# Tabulated band gaps of crystals that contain germanium

Calculations with PBE in Quantum ESPRESSO 7.5 provided the band gaps of 10 crystals that contain germanium, which are listed in the table below. The geometries had been optimized with PBEsol prior to the calculations reported here. The mean atomic mass requires no calculation, since it is determined by the formula alone.

```
crystal    structure  mean atomic mass (u)  band gap (eV)
ZrHfGe2O8      I-4m2                 45.25           4.37
Hf2GeSnO8      P-4m2                 56.36           3.96
GeO2          P3_121                 34.88           3.48
Ge2SiN4         Imma                 32.77           2.43
Si7Ge            R3m                 33.65           0.53
SiGe            P3m1                 50.36           0.38
SiGe3           R-3m                 61.49           0.26
MnNiAuGe       F-43m                 95.81           0.00
MnGe           P2_13                 63.78           0.00
Mn3Fe3Ge2      P-6m2                 59.70           0.00
```

Splitting the table by whether the crystals contain oxygen gives a mean band gap of 3.94 eV for those 3 and 0.51 eV for the rest. Crystals with a higher mean atomic mass tend to have a smaller band gap. One counterexample is ZrHfGe2O8, whose mean atomic mass of 45.25 u is higher than that of Ge2SiN4 (32.77 u). Its band gap of 4.37 eV is nevertheless larger than the 2.43 eV found for Ge2SiN4. A further exception is Hf2GeSnO8 against Si7Ge: its mean atomic mass is higher (56.36 u against 33.65 u), yet its band gap is larger (3.96 eV against 0.53 eV).